For 7 crystals of two elements, density of states near the Fermi level and Fermi velocity were computed. The method was WC, and the program was SIESTA. The table shows the results. The crystal structures were relaxed beforehand with PBEsol, a different method. No calculation is needed for the mean atomic mass. The formula gives it.

| crystal | structure | mean atomic mass (u) | DOS within 0.2 eV of the Fermi level (states/eV per atom) | mean Fermi velocity (×10⁵ m/s) |
|---|---|---|---|---|
| PdRh3 | Imm2 | 103.8 | 1.92 | 2.53 |
| Cu2Rh | Immm | 76.7 | 1.04 | 3.12 |
| ScAg | CsCl type | 76.4 | 0.82 | 4.43 |
| TiN | rock salt | 30.9 | 0.40 | 7.39 |
| LuBi | rock salt | 192.0 | 0.15 | 7.85 |
| Si3C | R3m | 24.1 | 0.22 | 7.99 |
| NbB2 | P6/mmm | 38.2 | 0.33 | 8.33 |

- The Fermi velocity is highest for NbB2 (8.33 ×10⁵ m/s) and lowest for PdRh3 (2.53 ×10⁵ m/s).
- Where the density of states near the Fermi level is higher, the Fermi velocity is mostly lower.
- Compare NbB2 and LuBi. For NbB2, the density of states near the Fermi level is 0.33 states/eV per atom, for LuBi it is 0.15 states/eV per atom. So the density of states near the Fermi level of NbB2 is higher. But the Fermi velocity of NbB2, 8.33 ×10⁵ m/s, is higher than that of LuBi, 7.85 ×10⁵ m/s.